Listed below are 13 films with (010) faces with their mean nearest-neighbour distance and surface energy, calculated in MACE at the MACE-MPA-0+D3(BJ) level.

```
crystal          crystal structure    film  mean nearest-neighbour distance (Å)  surface energy (J/m²)
CaCl2(010)                    Pnnm  12.8 Å                               2.6919                   0.39
GaIn2Sb2As(010)                 Cm   6.7 Å                               2.5762                   0.62
GaIn2P3(010)                  Imm2  18.2 Å                               2.4367                   0.85
Al5GaAs4P2(010)                 Cm  12.0 Å                               2.3742                   0.99
Ga2AsP(010)                     Cm  11.7 Å                               2.3687                   0.85
SrCa3O4(010)                  C2/m   8.6 Å                               2.3200                   1.69
YTaO4(010)                    P2/c  10.8 Å                               1.9702                   0.92
MgZn2O3(010)                  Imm2   4.8 Å                               1.9071                   1.31
Nb2O5(010)                    Pmmn   6.4 Å                               1.8894                   0.91
Na2SeO4(010)                  Fddd  12.9 Å                               1.8579                   0.67
Ge2SnN4(010)                P2_1/m   4.8 Å                               1.8455                   1.75
TaAlO4(010)                   Pbcn  11.4 Å                               1.8432                   1.42
SiGeN2O(010)                    Cc   5.6 Å                               1.6750                   1.90
```

The surface energy is highest for SiGeN2O(010), at 1.90 J/m², and lowest for CaCl2(010), at 0.39 J/m². Across the table, the surface energy mostly decreases as the mean nearest-neighbour distance increases. Al5GaAs4P2(010) and Na2SeO4(010) depart from this tendency. The mean nearest-neighbour distance of Al5GaAs4P2(010) is larger (2.3742 Å against 1.8579 Å), but its surface energy is higher (0.99 J/m² against 0.67 J/m²). The comparison of SrCa3O4(010) with Nb2O5(010) gives a further exception. Although the mean nearest-neighbour distance of SrCa3O4(010) is larger (2.3200 Å against 1.8894 Å), its surface energy is higher than that of Nb2O5(010) (1.69 J/m² against 0.91 J/m²). For Na2SeO4(010) and TaAlO4(010), the mean nearest-neighbour distance nearly coincides (1.8579 Å, 1.8432 Å), while the surface energy separates them (0.67 J/m², 1.42 J/m²).